Mean nearest-neighbour distance and Debye temperature: calculated values for crystals of space group P-43m

The 14 crystals of space group P-43m in this table are compared by mean nearest-neighbour distance and Debye temperature. The calculations used PET-OMAD-S and were run in UPET.

| crystal | mean nearest-neighbour distance (Å) | elastic Debye temperature (K) |
|---|---|---|
| Mg4Ag4SbAs3 | 2.6984 | 138 |
| Mg4TeSe3 | 2.6079 | 197 |
| Cu3AsSe4 | 2.3736 | 218 |
| Si3Sn5 | 2.6364 | 240 |
| Mg4NiAg3Sb4 | 2.6725 | 240 |
| Mg4AgPd3Sb4 | 2.7218 | 246 |
| Zn3CuS4 | 2.2728 | 296 |
| Ga4As3P | 2.4034 | 327 |
| NaLi7Se4 | 2.5985 | 338 |
| Si3Ge5 | 2.4061 | 382 |
| Li4Zn4As3P | 2.4999 | 401 |
| Si4Ge3C | 2.1350 | 448 |
| Ga4AsN3 | 2.0537 | 466 |
| Al3BN4 | 1.7352 | 1086 |

Mg4AgPd3Sb4 has the largest mean nearest-neighbour distance in the table (2.7218 Å). The smallest mean nearest-neighbour distance is found for Al3BN4 (1.7352 Å). With some exceptions, the crystals with larger mean nearest-neighbour distances are those with lower Debye temperatures. Compare Mg4AgPd3Sb4 (mean nearest-neighbour distance 2.7218 Å, Debye temperature 246 K) with Mg4TeSe3 (mean nearest-neighbour distance 2.6079 Å, Debye temperature 197 K). The mean nearest-neighbour distance is larger for Mg4AgPd3Sb4, but the Debye temperature is higher, contrary to the tendency. Another exception is NaLi7Se4. Its mean nearest-neighbour distance of 2.5985 Å is larger than the 2.3736 Å of Cu3AsSe4, yet its Debye temperature, 338 K, is higher than that of Cu3AsSe4 (218 K).